### Bismuth-doped crystals: density of states near the Fermi level, distance to the site's neighbours and change in volume per atom

7 bismuth-doped crystals, each with its density of states near the Fermi level, distance to the site's neighbours and change in volume per atom. The numbers come from my PBE calculations in VASP.

```
crystal,crystal structure,defect,DOS within 0.4 eV of the Fermi level (states/eV per atom),mean distance to neighbours (Å),change in volume (%)
Si2GeSn,P3m1,"Bi-doped, cell of 36 atoms",0.15,2.718,0.917
CaSi2,CdI2 type,"Bi-doped, cell of 27 atoms",0.23,2.707,3.684
ZrHfCN,P4/mmm,"Bi-doped, cell of 32 atoms",0.22,2.449,2.560
TiNb2MoN4,P-6m2,"Bi-doped, cell of 32 atoms",0.54,2.389,3.945
MnCdO2,R-3m,"Bi-doped, cell of 28 atoms",0.10,2.387,4.700
Ba2CuTeO2,P4/mmm,"Bi-doped, cell of 24 atoms",0.13,2.361,3.842
NiO,rock salt,"Bi-doped, cell of 32 atoms",0.49,2.317,6.183
```

The change in volume per atom ranges from 0.917 % for Bi-doped Si2GeSn to 6.183 % for Bi-doped NiO. A larger distance to the site's neighbours tends to go with a smaller change in volume per atom, though not in every case. Bi-doped CaSi2 and Bi-doped ZrHfCN go against this. Bi-doped CaSi2 has the larger distance to the site's neighbours (2.707 Å against 2.449 Å), yet its change in volume per atom is larger: 3.684 % against 2.560 %.